The table lists the density, density of states near the Fermi level and mean nearest-neighbour distance of 11 crystals of space group P-62m, calculated with PBEsol in GPAW. The mean atomic mass comes from the formula, not from the calculations.

| crystal | density (g/cm³) | DOS within 0.2 eV of the Fermi level (states/eV per atom) | mean atomic mass (u) | mean nearest-neighbour distance (Å) |
|---|---|---|---|---|
| CoSiGe | 6.58 | 0.71 | 53.2 | 2.41 |
| Ti3Co3Si2Sn | 6.65 | 0.75 | 55.0 | 2.39 |
| ZrTiGe | 6.64 | 0.63 | 70.6 | 2.67 |
| Ta2CrN3 | 11.88 | 0.31 | 76.0 | 1.98 |
| Zr3Fe4Sb2 | 8.38 | 0.82 | 82.3 | 2.48 |
| NiRu2 | 11.59 | 1.15 | 86.9 | 2.57 |
| Pd2Ge | 10.72 | 0.24 | 95.2 | 2.52 |
| ZrReSi | 10.74 | 0.27 | 101.8 | 2.58 |
| PdPtSi | 12.80 | 0.18 | 109.9 | 2.44 |
| YGaPt | 10.26 | 0.67 | 117.9 | 2.75 |
| Pt6Si2Ge | 16.28 | 0.21 | 144.4 | 2.44 |

Crystals with a higher density tend to have a higher mean atomic mass as well. The tendency does not hold for Ta2CrN3 and YGaPt: the density of Ta2CrN3 is higher (11.88 g/cm³ against 10.26 g/cm³), but its mean atomic mass, 76.0 u, is lower than that of YGaPt, 117.9 u.

YGaPt owes its lower density relative to Ta2CrN3 to the room its atoms take up: 19.08 Å³ per atom, compared with 10.62 Å³. Since density is mass per atom over volume per atom, this outweighs the heavier atoms. The density of Pt6Si2Ge, 16.28 g/cm³, is the highest in the table, and that of CoSiGe, 6.58 g/cm³, is the lowest.